**A data brief on films with (010) faces that contain oxygen: mean nearest-neighbour distance and surface energy**

The table below gives the mean nearest-neighbour distance and surface energy of 15 films with (010) faces that contain oxygen, calculated with PET-OMAD-S in UPET.

```
crystal	crystal structure	film	mean nearest-neighbour distance (Å)	surface energy (J/m²)
LaYO3(010)	P2_1/m	5.7 Å	2.218	1.22
Sr2HfO4(010)	Pbam	15.5 Å	2.172	1.21
Sr2PdO3(010)	Immm	8.0 Å	2.161	1.19
Mg2ZnO3(010)	Immm	6.3 Å	2.100	0.89
Cd2SnO4(010)	Pbam	5.0 Å	2.090	0.93
MgZnO2(010)	C2/m	6.0 Å	1.995	1.83
WMoO4(010)	Cmmm	14.0 Å	1.945	1.49
Ta2O5(010)	Pmmn	13.0 Å	1.927	0.77
TiIrO4(010)	Cmmm	9.8 Å	1.926	0.92
HfGeO4(010)	Cmmm	6.7 Å	1.901	1.00
Li2O(010)	Pnma	7.7 Å	1.874	0.83
TiSiO4(010)	Cmmm	9.4 Å	1.818	1.30
TiO2(010)	Pnma	3.8 Å	1.809	0.38
Ge2N2O(010)	Cmc2_1	11.7 Å	1.775	1.56
SiO2(010)	Pna2_1	14.3 Å	1.603	1.98
```

No clear trend links the mean nearest-neighbour distance to the surface energy in the data shown.